The table lists the electronic permittivity and volume per atom of 12 crystals that contain fluorine, calculated with PBEsol in Quantum ESPRESSO.

| crystal | structure | electronic relative permittivity | volume per atom (Å³) |
|---|---|---|---|
| K2GeF6 | P-3m1 | 2.11 | 14.1 |
| Ba4Cl5F3 | P-43m | 2.81 | 27.8 |
| CsAlF4 | P4/mmm | 2.28 | 15.0 |
| CaMg3F8 | Pm-3m | 2.22 | 10.9 |
| CsHgF3 | cubic perovskite | 3.32 | 19.0 |
| CaMgF4 | P4/mmm | 2.27 | 11.7 |
| SrCdF4 | P4/mmm | 2.56 | 14.4 |
| BaIF | P4/nmm | 3.88 | 28.0 |
| NaAgAu2F8 | I422 | 3.67 | 14.3 |
| SrCuTeF | P4/nmm | 7.25 | 20.0 |
| NaBrF2 | R-3m | 2.49 | 18.4 |
| Ba2Cl3F | Pn-3m | 2.88 | 29.3 |

Of all entries, Ba2Cl3F has the largest volume per atom and CaMg3F8 the smallest: 29.3 Å³ and 10.9 Å³. The volume per atom tends to be larger where the electronic permittivity is higher. This does not hold for NaAgAu2F8 and Ba4Cl5F3. The electronic permittivity of NaAgAu2F8, 3.67, exceeds the 2.81 of Ba4Cl5F3, but the volume per atom of NaAgAu2F8 is smaller: 14.3 Å³ against 27.8 Å³. Likewise, SrCuTeF has a higher electronic permittivity than Ba2Cl3F (7.25 compared with 2.88), whereas its volume per atom is smaller (20.0 Å³ compared with 29.3 Å³). Mean volume per atom: 28.4 Å³ for the 3 crystals that contain barium, 15.3 Å³ for the rest.